Change in volume per atom, distance to the site's neighbours and density of states near the Fermi level of point defects in crystals that contain nickel

Below are change in volume per atom, distance to the site's neighbours and density of states near the Fermi level of 7 point defects in crystals that contain nickel. The values come from r2SCAN calculations run in VASP 6.6.1.

| crystal | crystal structure | defect | change in volume (%) | mean distance to neighbours (Å) | DOS within 0.4 eV of the Fermi level (states/eV per atom) |
|---|---|---|---|---|---|
| CoNi2Si6 | Immm | Mn-doped, cell of 36 atoms | 0.498 | 2.30 | 0.188 |
| Co3NiSi4 | R3 | 12.5% Al | 1.122 | 2.55 | 0.279 |
| Ni3PtSi4 | Pm | 16.7% Au | 4.652 | 2.66 | 0.291 |
| ZrNi3 | P6_3/mmc | 25% Hf | −0.590 | 2.65 | 0.327 |
| Ni3Si | Cu3Au type | Pt-doped, cell of 32 atoms | 1.911 | 2.53 | 0.595 |
| MnFe2Ni9 | Cmmm | 11.1% Ag | 5.446 | 2.60 | 0.596 |
| NiS2 | Pa-3 | 25% Sn | 12.791 | 2.72 | 0.711 |

Density of states near the Fermi level and change in volume per atom tend to rise together: where density of states near the Fermi level is higher, change in volume per atom is usually larger. ZrNi3 with 25% Hf and Co3NiSi4 with 12.5% Al go against this tendency. ZrNi3 with 25% Hf has the higher density of states near the Fermi level (0.327 states/eV per atom against 0.279 states/eV per atom), yet its change in volume per atom is smaller: −0.590 % against 1.122 %. NiS2 with 25% Sn has the largest change in volume per atom, 12.791 %. ZrNi3 with 25% Hf has the smallest, −0.590 %.